Comparing outward shift of the neighbours and defect formation energy across point defects in crystals that contain tantalum

Here we look at 9 point defects in crystals that contain tantalum. For each one the table gives outward shift of the neighbours and defect formation energy, calculated with PET-OMat-S using UPET.

```
crystal,crystal structure,defect,mean outward shift of neighbours (Å),defect formation energy (eV)
TaSi3C4,P3m1,"Ta vacancy, cell of 31 atoms",0.1,3.07
Ta4CN,P-3m1,"C-on-N antisite, cell of 24 atoms",0.0,0.42
TaW2MoN4,P3m1,"Ta vacancy, cell of 31 atoms",-0.2,1.33
Ti2TaVSi4,Pmm2,"Si-on-Ti antisite (next to 8 Si and 4 V), cell of 32 atoms",0.0,2.05
TaMoN2,P-3m1,"Mo-on-Ta antisite (site 1 of 2), cell of 32 atoms",0.0,0.74
TaC,P6_3/mmc,"Ta vacancy, cell of 31 atoms",0.1,2.93
TaNbC2,P-6m2,"Nb vacancy, cell of 35 atoms",0.1,4.92
ScTaGe2Te2,P4mm,"Te vacancy (5-fold site), cell of 23 atoms",0.1,2.22
TaCo2,R-3m,"Ta-on-Co antisite (site 1 of 2), +1% biaxial strain in the (111) plane, cell of 24 atoms",0.0,1.51
```

The defect formation energy is highest for the Nb vacancy in TaNbC2 (4.92 eV) and lowest for the C-on-N antisite in Ta4CN (0.42 eV). Most crystals with a larger outward shift of the neighbours also have a higher defect formation energy. This is a tendency, not a strict rule. The C-on-N antisite in Ta4CN and the Ta vacancy in TaW2MoN4 go against this tendency. The C-on-N antisite in Ta4CN has the larger outward shift of the neighbours of the two (0.0 Å and -0.2 Å), but its defect formation energy of 0.42 eV is lower than that of the Ta vacancy in TaW2MoN4, which is 1.33 eV. Two points apply to the defects. They are neutral, and their energies are for exchange of atoms with the pure elements.